Formation energy and mean nearest-neighbour distance for a set of crystals that contain magnesium

The following 14 crystals that contain magnesium were calculated with MACE-MPA-0 in MACE, and the table gives their formation energy and mean nearest-neighbour distance. Mean atomic masses in the table are derived from the formulae, not from the calculations.

```
crystal               formation energy (eV/atom)  mean nearest-neighbour distance (Å)  mean atomic mass (u)
MgTi3 (Cu3Au type)                          0.16                                2.935                  42.0
Mg7Hf (Fm-3m)                               0.10                                3.176                  43.6
Mg2Si (antifluorite)                       -0.11                                2.747                  25.6
MgZn2Te3 (P-3m1)                           -0.39                                2.896                  89.6
Mg3CO (Cmme)                               -0.56                                2.222                  20.2
MgCu2O4 (spinel)                           -1.15                                1.995                  30.8
MgCd7O8 (Pm)                               -1.33                                2.164                  58.7
Mg8Se3S5 (P3m1)                            -1.35                                2.501                  37.0
MgCdSn2O4 (Pm)                             -1.58                                2.107                  54.8
MgZn2O3 (Immm)                             -1.90                                2.143                  33.8
MgZn2O3 (C2/m)                             -1.90                                2.142                  33.8
Mg2ZnCuO4 (Pmmm)                           -1.91                                2.120                  30.2
MgZnO2 (Pmmm)                              -2.13                                2.132                  30.4
MgTaNbO6 (P-42_1m)                         -2.91                                2.008                  43.8
```

The highest formation energy in the table belongs to MgTi3 (0.16 eV/atom), the lowest to MgTaNbO6 (-2.91 eV/atom). In general, the formation energy is higher where the mean nearest-neighbour distance is larger. The relation is a tendency, not a rule. The tendency does not hold for MgZn2O3 (Immm) compared with MgCu2O4. With a larger mean nearest-neighbour distance (2.143 Å, against 1.995 Å for MgCu2O4), MgZn2O3 (Immm) has a lower formation energy, -1.90 eV/atom against -1.15 eV/atom.